## Computed volume per atom, c-axis lattice thermal conductivity at 300 K and density of selected crystals of space group P-3m1 that contain phosphorus

The following volume per atom, c-axis lattice thermal conductivity at 300 K and density of 9 crystals of space group P-3m1 that contain phosphorus come from calculations I ran in UPET with PET-OMat-S.

```
crystal	volume per atom (Å³)	c-axis lattice thermal conductivity at 300 K (W/(m K))	density (g/cm³)
CaBe2P2	16.1	16.1	2.48
CaMg2P2	21.8	6.1	2.30
SrZn2P2	20.9	5.1	4.45
BaCd2P2	26.2	3.2	5.37
BaZn2P2	22.7	3.0	4.83
SrCd2P2	24.4	2.7	5.10
Mg3P2	19.6	2.4	2.28
CaCd2P2	22.8	2.2	4.77
NaLi2LaP2	19.2	1.2	3.42
```

The volume per atom is largest for BaCd2P2 and smallest for CaBe2P2. I see a general tendency for volume per atom and density to increase together.

The tendency does not hold for CaMg2P2 and NaLi2LaP2. Although CaMg2P2 has the larger volume per atom, 21.8 Å³ compared with 19.2 Å³, its density of 2.30 g/cm³ is lower than the 3.42 g/cm³ of NaLi2LaP2. Another case I noted: the volume per atom of Mg3P2 is larger than that of CaBe2P2 (19.6 Å³ and 16.1 Å³), while its density, at 2.28 g/cm³, is lower than the 2.48 g/cm³ I obtained for CaBe2P2. To get a density in g/cm³, I take the mean atomic mass in u, divide it by the volume per atom in Å³, and multiply by 1.6605. Down the group, the volume per atom grows steadily: CaCd2P2 22.8 Å³, SrCd2P2 24.4 Å³, BaCd2P2 26.2 Å³. The 3 crystals that contain cadmium have a mean volume per atom of 24.5 Å³, against 20.1 Å³ for the others.